# Minimum direct gap and effective electron mass calculated for crystals of three elements

The following table contains calculated values of minimum direct gap and effective electron mass for 6 crystals of three elements. The calculations were carried out in Quantum ESPRESSO with rSCAN. The structures were not relaxed in these calculations. They had already been relaxed with HSE06.

```
crystal   structure  minimum direct gap (eV)  electron mass (mₑ)
Cs2PtCl6      Fm-3m                    2.440               0.999
Rb2PtCl6      Fm-3m                    2.304               0.819
K2PtCl6       Fm-3m                    2.207               0.727
Ca2MgO3       P-3m1                    4.986               0.685
Ba2MgO3       P-3m1                    2.756               0.574
Mg3BN3       P4/mmm                    1.020               0.297
```

The minimum direct gap ranges from 1.020 eV for Mg3BN3 to 4.986 eV for Ca2MgO3. The effective electron mass does not follow the minimum direct gap in any clear way for the crystals listed here. A single element is replaced by the next one down its group in the series K2PtCl6 2.207 eV, Rb2PtCl6 2.304 eV, Cs2PtCl6 2.440 eV. At each step, the minimum direct gap rises.